**Layer spacing and mean nearest-neighbour distance for a set of sheets that contain phosphorus**

Below you will find 11 sheets that contain phosphorus with their layer spacing and mean nearest-neighbour distance, all of them computed with PBE+D3(BJ) in VASP 6.6.1.

```
crystal                           form  layer spacing (Å)  mean nearest-neighbour distance (Å)
La2PI2                        3 layers             10.811                                3.073
TiPBr                         2 layers              7.649                                2.476
Cd2PCl      parallel, Cd over a hollow              7.232                                2.546
CdHgPCl                       3 layers              7.047                                2.549
AsPTeSe2                      2 layers              6.659                                2.512
Ni3P3TeCl3                    2 layers              6.591                                2.251
SnP2S6                        2 layers              6.425                                2.095
ScAgP2S6                      2 layers              6.336                                2.158
SbAsP2                        3 layers              5.486                                2.427
SbP                           3 layers              5.282                                2.462
SbPO4                         2 layers              5.144                                1.628
```

Looking down the columns, the crystals with the larger mean nearest-neighbour distance usually also have the larger layer spacing. This does not hold for SbP and SnP2S6. Although SbP has a larger mean nearest-neighbour distance, 2.462 Å against 2.095 Å, its layer spacing of 5.282 Å is smaller than the 6.425 Å of SnP2S6. CdHgPCl and TiPBr go against the tendency as well: CdHgPCl has the larger mean nearest-neighbour distance (2.549 Å against 2.476 Å), yet its layer spacing of 7.047 Å is smaller than the 7.649 Å of TiPBr. The mean nearest-neighbour distance ranges from 1.628 Å for SbPO4 to 3.073 Å for La2PI2.